For 7 films that contain tungsten, the table gives the work function, density of states near the Fermi level and surface energy as calculated in VASP 6.6.1 at the PBEsol level.

| crystal | crystal structure | film | work function (eV) | DOS within 0.2 eV of the Fermi level (states/eV per atom) | surface energy (J/m²) |
|---|---|---|---|---|---|
| NbWC(11-20) | P3m1 | 4.6 Å | 3.755 | 0.9 | 3.5 |
| WMo2(001) | I4/mmm | 14.1 Å | 3.982 | 0.8 | 3.6 |
| Ta2Nb3WC6(100) | C2/m | 9.4 Å | 4.152 | 0.4 | 3.3 |
| WSiGe(100) | C2/m | 4.1 Å | 4.787 | 0.5 | 2.0 |
| NbW4(110) | I4/mmm | 6.7 Å | 4.808 | 1.0 | 3.5 |
| RhW(100) | Pmma | 6.6 Å | 5.079 | 1.0 | 2.9 |
| WO2(100) | rutile | 9.9 Å | 5.973 | 0.4 | 1.9 |

The surface energy ranges from 1.9 J/m² for WO2(100) to 3.6 J/m² for WMo2(001). The work function and the surface energy tend to move in opposite directions: a larger work function usually comes with a lower surface energy. NbW4(110) and Ta2Nb3WC6(100) run counter to this tendency. The work function of NbW4(110) (4.808 eV) exceeds that of Ta2Nb3WC6(100) (4.152 eV), whereas the surface energy of NbW4(110) (3.5 J/m²) is higher than that of Ta2Nb3WC6(100) (3.3 J/m²). WSiGe(100) and NbW4(110) share almost the same work function (4.787 eV and 4.808 eV). The surface energy still differs clearly, 2.0 J/m² for WSiGe(100) against 3.5 J/m² for NbW4(110).